## Maximum zone-centre phonon frequency without LO shift, Young's modulus and elastic constant C33 of crystals that contain oxygen

In this exercise we look at 9 crystals that contain oxygen. Their maximum zone-centre phonon frequency without LO shift, Young's modulus and elastic constant C33 were calculated with PBE, using VASP, and are listed in the table.

```
crystal      structure  max. phonon at Γ, no LO shift (cm⁻¹)  Young's modulus (GPa)  C33 (GPa)
LuYV2O8          I-4m2                                 883.9                  136.6        297
Fe2SnPbO6           R3                                 586.2                  117.5        161
TiPbTeO2        P4/mmm                                 336.9                  101.0        126
AlInO3             R3m                                 631.1                  223.6        304
Mg2Zn3CdO6        P3m1                                 587.6                  169.9        281
CaLi2MgP2O8        P-3                                1071.9                  119.3        152
ScInO3             R3c                                 611.6                  179.2        221
MoTeO6            P4mm                                 923.1                  256.2        325
HfTiGe2O6       P4/mmm                                 837.8                  203.1        321
```

For the Young's modulus, the extremes are MoTeO6 at 256.2 GPa and TiPbTeO2 at 101.0 GPa. On the whole, the Young's modulus is higher where the elastic constant C33 is higher. Against this tendency, LuYV2O8 has a higher elastic constant C33 than ScInO3 (297 GPa against 221 GPa) and still a lower Young's modulus (136.6 GPa against 179.2 GPa).